# Computed net spin moment per atom and formation energy for crystals of space group Pmm2 that contain cobalt

Below are 6 crystals of space group Pmm2 that contain cobalt with their net spin moment per atom and formation energy. The values come from calculations with PBE, run in VASP. Unlike the other values, the mean atomic mass follows directly from the formula.

| crystal | net moment per atom (μB) | formation energy (eV/atom) | mean atomic mass (u) |
|---|---|---|---|
| FeCoNiPd | 1.36 | -0.0311 | 70.0 |
| Co2NiRh | 1.23 | 0.0239 | 69.9 |
| TaNbAl4Co6 | 0.32 | -0.4329 | 61.3 |
| Mn2FeCo3Ni6 | 1.41 | -0.0482 | 57.9 |
| FeCoNi | 1.59 | 0.0247 | 57.8 |
| Fe3Co3P4 | 0.43 | -0.4505 | 46.8 |

- Where the net spin moment per atom is larger, the formation energy is mostly higher as well.
- One exception is Mn2FeCo3Ni6 against Co2NiRh. Mn2FeCo3Ni6 has the larger net spin moment per atom (1.41 μB against 1.23 μB), but its formation energy is lower: -0.0482 eV/atom against 0.0239 eV/atom.
- At 1.59 μB, the net spin moment per atom of FeCoNi is the largest here. The net spin moment per atom of TaNbAl4Co6, 0.32 μB, is the smallest.